The following table gives calculated values for 6 sheets that contain chlorine. The electron affinity, mean nearest-neighbour distance and minimum direct gap were computed with PBEsol+D3(BJ), and all runs were performed with SIESTA 5.4.2.

| crystal | form | electron affinity (eV) | mean nearest-neighbour distance (Å) | minimum direct gap (eV) |
|---|---|---|---|---|
| Mg3SiPb2Cl18 | single layer | 6.252 | 2.426 | 1.42 |
| Cd3SiPb2Cl18 | single layer | 6.199 | 2.483 | 1.27 |
| Zn3SiPb2Cl18 | single layer | 6.189 | 2.395 | 1.30 |
| Hg3SiPb2Cl18 | single layer | 6.165 | 2.489 | 1.12 |
| LiBiBr2Cl2 | 5 layers | 4.198 | 2.652 | 2.79 |
| ZnCdCl4 | single layer | 3.481 | 2.508 | 4.42 |

Crystals with a larger electron affinity tend to have a smaller mean nearest-neighbour distance, although the relation is not strict. One departure from the trend concerns Mg3SiPb2Cl18 and Zn3SiPb2Cl18. With an electron affinity of 6.252 eV, Mg3SiPb2Cl18 lies above Zn3SiPb2Cl18 at 6.189 eV, but its mean nearest-neighbour distance, 2.426 Å, is larger than that of Zn3SiPb2Cl18, 2.395 Å. The electron affinity ranges from 3.481 eV for ZnCdCl4 to 6.252 eV for Mg3SiPb2Cl18.